Using HSE06@PBE in GPAW 26.7.0, we obtained the minimum direct gaps of 12 crystals of four elements. The table shows them. All geometries had been optimized with PBE before this work. Mean atomic masses are taken from the formula alone.

| crystal | structure | mean atomic mass (u) | minimum direct gap (eV) |
|---|---|---|---|
| Ca2WMoO8 | C2 | 40.66 | 5.114 |
| BaZrAl2O6 | I-42m | 37.85 | 4.768 |
| BaZr2GeO6 | Pmm2 | 48.84 | 4.736 |
| YAl4BN6 | P3m1 | 24.31 | 3.840 |
| Al3Ga3In2N8 | Pm | 39.49 | 2.105 |
| GaPb2SbO6 | P4/mmm | 70.19 | 1.718 |
| InAgPCl | P3m1 | 72.28 | 1.553 |
| AlGa7As5P3 | Cm | 61.41 | 1.500 |
| Ga3BSb4N8 | Pm | 51.19 | 1.407 |
| SrGaSnH | P3m1 | 69.27 | 0.945 |
| In4TeSe2S | Cm | 97.11 | 0.667 |
| Na2LiSbI6 | P4/m | 93.61 | 0.622 |

The minimum direct gap is largest for Ca2WMoO8, at 5.114 eV, and smallest for Na2LiSbI6, at 0.622 eV. Crystals with a larger minimum direct gap tend to have a lower mean atomic mass. An exception is Ca2WMoO8. Its minimum direct gap of 5.114 eV is larger than the 3.840 eV of YAl4BN6. Its mean atomic mass of 40.66 u is higher than the 24.31 u of YAl4BN6. On average, the minimum direct gap is 4.084 eV for the 4 crystals that contain oxygen. For the rest, it is 1.580 eV.